Listed here are 14 point defects in crystals that contain copper with their gap between filled and empty levels and defect formation energy. The values come from calculations with PBE, run in Quantum ESPRESSO 7.5.

| crystal | crystal structure | defect | gap between filled and empty levels (eV) | defect formation energy (eV) |
|---|---|---|---|---|
| NaCuO | I4/mmm | O vacancy, cell of 35 atoms | 1.440 | 3.9 |
| CuRhO2 | R-3m | Rh interstitial, cell of 29 atoms | 0.000 | 3.2 |
| LiCuO | C2/m | O vacancy (next to 3 Cu and 1 Li), cell of 23 atoms | 1.475 | 3.1 |
| CuI | zinc blende | Cu-on-I antisite, cell of 32 atoms | 1.514 | 2.8 |
| CuP2 | P2_1/c | P-on-Cu antisite, cell of 24 atoms | 0.000 | 2.1 |
| ZnCu2O4 | I4_1/amd | Cu-on-Zn antisite, cell of 28 atoms | 0.112 | 2.0 |
| Cu6Hg3As4S12 | R3 | As vacancy (site 2 of 2), cell of 24 atoms | 0.000 | 1.4 |
| NaCuSe | Cmme | Na vacancy, +0.8% biaxial strain in the (110) plane, cell of 23 atoms | 0.000 | 1.3 |
| CuScO2 | P6_3/mmc | Cu vacancy, cell of 31 atoms | 0.000 | 1.2 |
| CuBiSeO | P4/nmm | Bi vacancy, cell of 31 atoms | 0.000 | 1.0 |
| InCuSeS | R3m | S vacancy, cell of 27 atoms | 0.268 | 0.9 |
| CuAg7O4 | R-3m | Cu-on-Ag antisite (site 3 of 3), cell of 24 atoms | 0.072 | −0.6 |
| ScInCu2O4 | P-3m1 | Sc-on-Cu antisite, −1% biaxial strain in the (0001) plane, cell of 32 atoms | 0.419 | −1.6 |
| AlInCu2O4 | P-3m1 | Al-on-In antisite, cell of 32 atoms | 0.823 | −4.0 |

- Between the Al-on-In antisite in AlInCu2O4, at −4.0 eV, and the O vacancy in NaCuO, at 3.9 eV, lie all other defect formation energies of the table.
- Sorting the table by gap between filled and empty levels does not bring the defect formation energies into any clear order.
- Split by whether they contain indium, the crystals give mean defect formation energies of −1.6 eV for the 3 that do and 1.9 eV for the others.

Each defect is neutral, and its energy assumes that atoms are exchanged with the pure elements.